**Results for crystals that contain sulfur: Young's modulus and Debye temperature**

For 13 crystals that contain sulfur we calculated the Young's modulus and Debye temperature with PBEsol+D3(BJ) in SIESTA 5.4.2, and the results are in the table below.

| crystal | Young's modulus (GPa) | elastic Debye temperature (K) |
|---|---|---|
| Zn4SeS3 (P-43m) | 88.2 | 333.5 |
| Mg3CdS4 (P-43m) | 43.5 | 278.8 |
| Zn4TeSeS2 (P-42m) | 72.2 | 277.0 |
| Zn4CdSe3S2 (I-4m2) | 70.2 | 270.5 |
| Zn5Te2S3 (I-4m2) | 65.7 | 262.2 |
| MgCdS2 (P-4m2) | 44.9 | 251.0 |
| Li2CdSnS4 (I-42m) | 40.5 | 245.4 |
| Zn4Te2SeS (P-42m) | 60.8 | 238.0 |
| MgCd3S4 (P-43m) | 41.2 | 217.9 |
| Cd3HgSe2S2 (Pmm2) | 34.1 | 160.9 |
| Cs4SeS4 (P-43m) | 22.2 | 149.7 |
| HgS (zinc blende) | 36.2 | 149.0 |
| MgHg3Se2S2 (R3m) | 28.5 | 138.8 |

The Debye temperature ranges from 138.8 K for MgHg3Se2S2 up to 333.5 K for Zn4SeS3. There is a rough trend that the Young's modulus is higher where the Debye temperature is higher. The trend breaks for Mg3CdS4 and Zn5Te2S3. Mg3CdS4 has a Debye temperature of 278.8 K and Zn5Te2S3 one of 262.2 K, yet the Young's modulus is 43.5 GPa for Mg3CdS4 and 65.7 GPa for Zn5Te2S3, so lower for Mg3CdS4. Compare Mg3CdS4 and Zn4TeSeS2. Their Debye temperatures are close, 278.8 K and 277.0 K, while their Young's moduli are clearly apart, 43.5 GPa and 72.2 GPa.